The table below gives the surface energy and minimum direct gap of 9 films that contain zinc. All values come from PBE calculations carried out in GPAW.

```
crystal	crystal structure	film	surface energy (J/m²)	minimum direct gap (eV)
Mg3ZnO4(110)	P4/mmm	6.4 Å	0.797	2.87
ZnCd2Te2S(010)	Cm	4.4 Å	0.255	2.34
ZnCd2Te3(100)	I-4m2	4.6 Å	0.171	1.95
Zn2CdHgS4(11-20)	P3m1	6.0 Å	0.287	1.94
ZnHgS2(11-20)	R3m	6.0 Å	0.261	1.53
CaZn2Sb2(11-20)	P-3m1	4.5 Å	0.391	1.53
ZnCd2Se3(100)	I-4m2	8.5 Å	0.271	1.41
SrZnPF(100)	P4/nmm	4.0 Å	0.607	1.27
HgZnTe2(11-20)	P3m1	9.0 Å	0.105	1.24
```

In this table the surface energy and the minimum direct gap show no clear relation. The mean surface energy is 0.177 J/m² among the 3 crystals that contain tellurium and 0.436 J/m² among the others.